**Point defects in crystals that contain arsenic, outward shift of the neighbours, maximum shift of a host atom and defect formation energy from calculation**

The table lists the outward shift of the neighbours, maximum shift of a host atom and defect formation energy of 7 point defects in crystals that contain arsenic, calculated with PBEsol in VASP.

```
crystal      crystal structure                                                      defect  mean outward shift of neighbours (Å)  max. shift of a host atom (Å)  defect formation energy (eV)
Al2BAs3                   P3m1           As-on-Al antisite (site 1 of 2), cell of 24 atoms                                 0.143                           0.30                         2.044
Al2GaIn2As5                R3m           As-on-Al antisite (site 1 of 2), cell of 30 atoms                                 0.115                           0.15                         2.020
Nb2AsP                      Cm            P-on-Nb antisite (site 1 of 4), cell of 24 atoms                                -0.014                           0.10                         3.691
AlIn3As4                   R3m           Al-on-As antisite (site 4 of 4), cell of 32 atoms                                 0.025                           0.07                         2.039
TiCoAs            half-Heusler                                Ti vacancy, cell of 23 atoms                                -0.043                           0.04                         4.261
Ga2SbAs                  P-4m2                                As vacancy, cell of 31 atoms                                -0.317                           0.36                         3.057
AlGa5As4P2                  Pm  Al-on-P antisite (next to 1 Al and 3 Ga), cell of 24 atoms                                 0.106                           0.13                         2.760
```

Crystals with a higher defect formation energy tend to have a smaller outward shift of the neighbours. For the As-on-Al antisite in Al2BAs3 and the As-on-Al antisite in Al2GaIn2As5 the trend does not hold: the As-on-Al antisite in Al2BAs3 has the higher defect formation energy (2.044 eV, 2.020 eV for the As-on-Al antisite in Al2GaIn2As5), and its outward shift of the neighbours of 0.143 Å is larger than the 0.115 Å of the As-on-Al antisite in Al2GaIn2As5. Mean defect formation energy: 2.216 eV for the 4 crystals that contain aluminium, 3.670 eV for the rest. The defect formation energy ranges from 2.020 eV for the As-on-Al antisite in Al2GaIn2As5 to 4.261 eV for the Ti vacancy in TiCoAs.

The defect energies refer to neutral defects, with atoms exchanged with the pure elements.